For 13 crystals that contain zirconium, the Poisson's ratio, transverse speed of sound, elastic constant C44 and shear modulus were calculated with UPET 0.3.1 at the PET-OMat-S level. The results are given in the table.

| crystal | Poisson's ratio | transverse speed of sound (km/s) | C44 (GPa) | shear modulus (GPa) |
|---|---|---|---|---|
| Zr4Ir7Ge6 (Im-3m) | 0.2931 | 2.70 | 97.6 | 93 |
| Zr2FeCu3 (R-3m) | 0.3435 | 2.31 | 56.1 | 43 |
| Zr4CN3 (Pm-3m) | 0.2392 | 4.60 | 127.5 | 149 |
| ZrAg5 (F-43m) | 0.3181 | 2.06 | 46.4 | 39 |
| Zr3N4 (Fd-3m) | 0.3196 | 3.74 | 99.5 | 80 |
| ZrHfInC (P-6m2) | 0.2246 | 2.94 | 66.0 | 79 |
| Zr2VMn4W (R-3m) | 0.3316 | 2.66 | 94.0 | 66 |
| ZrNiGe2 (P4/nmm) | 0.2713 | 2.88 | 82.3 | 62 |
| ZrV2H4 (I4_1/a) | 0.3280 | 3.36 | 62.3 | 63 |
| ZrMn6Al3As3 (P-6m2) | 0.2192 | 3.81 | 82.2 | 95 |
| ZrHfPd6 (P4/mmm) | 0.3061 | 2.55 | 93.5 | 76 |
| Zr2BC (R-3m) | 0.2693 | 4.00 | 131.0 | 98 |
| Zr2Nb3C2N3 (R3m) | 0.2680 | 4.31 | 165.9 | 139 |

The shear modulus ranges from 39 GPa for ZrAg5 to 149 GPa for Zr4CN3. A tendency is observed for the shear modulus to be higher where the transverse speed of sound is higher. A departure from this tendency is seen for ZrNiGe2 and ZrHfPd6. Although the transverse speed of sound of ZrNiGe2 (2.88 km/s) is higher than that of ZrHfPd6 (2.55 km/s), its shear modulus is lower, at 62 GPa against 76 GPa. An exception is likewise recorded for ZrV2H4 relative to Zr4Ir7Ge6. The higher transverse speed of sound belongs to ZrV2H4, at 3.36 km/s against 2.70 km/s, yet a shear modulus of 63 GPa is obtained for ZrV2H4, which is lower than the 93 GPa of Zr4Ir7Ge6. The mean shear modulus is 123 GPa for the 3 crystals that contain nitrogen and 71 GPa for those that do not.